### Calculated mean nearest-neighbour distance and surface energy of films with (010) faces

The table lists 10 films with (010) faces with their mean nearest-neighbour distance and surface energy. All values were calculated with PET-OMAD-S in UPET 0.3.1.

```
crystal           crystal structure    film  mean nearest-neighbour distance (Å)  surface energy (J/m²)
AlWO4(010)                   P2_1/c   9.0 Å                                 1.86                    1.2
HfTiMo2C4(010)                 C2/m   4.7 Å                                 2.09                    3.2
Ta2NbC3(010)                   Immm   6.7 Å                                 2.16                    1.6
PtIrSi2(010)                 P2_1/m   5.3 Å                                 2.35                    2.0
PdPtSi2(010)                 Pmc2_1  12.0 Å                                 2.40                    2.1
Pt2SiGe(010)                 P2_1/m   5.5 Å                                 2.41                    1.5
TiVSi4(010)                    Amm2   8.7 Å                                 2.45                    2.0
PdGe(010)                      Pnma   7.1 Å                                 2.46                    1.3
Ga4InSb2As3(010)                 Cm   4.2 Å                                 2.48                    0.5
W2MoSi4Ge2(010)                Imm2   9.8 Å                                 2.58                    2.4
```

The surface energy does not follow the mean nearest-neighbour distance in any clear way here.